This page collects 10 crystals that contain tin together with their elastic constant C13 and elastic constant C12, which we calculated with PBEsol using the unnamed code.

| crystal | structure | C13 (GPa) | C12 (GPa) |
|---|---|---|---|
| Cu3Ag3Sn2 | P-6m2 | 89.34 | 93 |
| CuAu5Sn6 | P-3m1 | 65.52 | 84 |
| Zn2SnS3 | P-3m1 | 59.60 | 64 |
| Cd2SnS3 | P-3m1 | 57.56 | 55 |
| CaCoNiSn2 | I-4m2 | 72.18 | 48 |
| Si7Sn5 | P3m1 | 33.30 | 44 |
| Y3Mg2Sn | P-3m1 | 18.32 | 34 |
| SnPb7 | P3m1 | 23.02 | 25 |
| ZrSn3Se8 | R-3m | 19.21 | 20 |
| LiGaSnS4 | I-4 | 26.51 | 13 |

As a rule of thumb for this table, a higher elastic constant C12 goes along with a higher elastic constant C13, though not in every case. One exception to this is Y3Mg2Sn, which has a higher elastic constant C12 than LiGaSnS4 (34 GPa against 13 GPa), yet its elastic constant C13 of 18.32 GPa is lower than the 26.51 GPa of LiGaSnS4.